# Computed density of states near the Fermi level, change in volume per atom and substitution energy for point defects in crystals that contain silicon

Listed below are 11 point defects in crystals that contain silicon together with their density of states near the Fermi level, change in volume per atom and substitution energy, as calculated with r2SCAN+rVV10 using the unnamed plane-wave code.

```
crystal      crystal structure                      defect  DOS within 0.4 eV of the Fermi level (states/eV per atom)  change in volume (%)  substitution energy (eV)
ThOs2Si2                I4/mmm  Co-doped, cell of 25 atoms                                                       0.43                  −1.0                       0.2
Ta2Si                   I4/mcm  Ni-doped, cell of 24 atoms                                                       0.52                  −0.4                       0.4
Pt2Si3                P6_3/mmc  Ni-doped, cell of 40 atoms                                                       0.26                  −1.2                       0.4
Cr3Si                    Pm-3n  Ga-doped, cell of 32 atoms                                                       0.64                   0.6                       1.2
CoSi2                 fluorite  Ga-doped, cell of 24 atoms                                                       0.21                   3.2                       2.3
Hf2Ti5NbSi8               Pmm2  Na-doped, cell of 32 atoms                                                       0.53                   0.6                       2.3
PtSi                      Pnma  Ag-doped, cell of 32 atoms                                                       0.24                   0.7                       2.4
ThRh2Si2                I4/mmm  Bi-doped, cell of 25 atoms                                                       0.53                   3.5                       2.5
LuRu2Si2                I4/mmm  In-doped, cell of 25 atoms                                                       0.45                   2.8                       2.8
HfNi2Si2                I4/mmm  Bi-doped, cell of 25 atoms                                                       0.46                   4.7                       3.4
RuSi                 CsCl type  Ag-doped, cell of 32 atoms                                                       0.25                   1.6                       4.2
```

- Of all entries, Ag-doped RuSi shows the highest substitution energy and Co-doped ThOs2Si2 the lowest, with values of 4.2 eV and 0.2 eV.
- Crystals with a higher substitution energy tend to have a larger change in volume per atom as well.
- Ag-doped RuSi and Bi-doped ThRh2Si2 run against this tendency. Ag-doped RuSi has the higher substitution energy of the two (4.2 eV and 2.5 eV), while its change in volume per atom is smaller (1.6 % and 3.5 %).

The defect energies are for neutral defects, with atoms exchanged against the pure elements.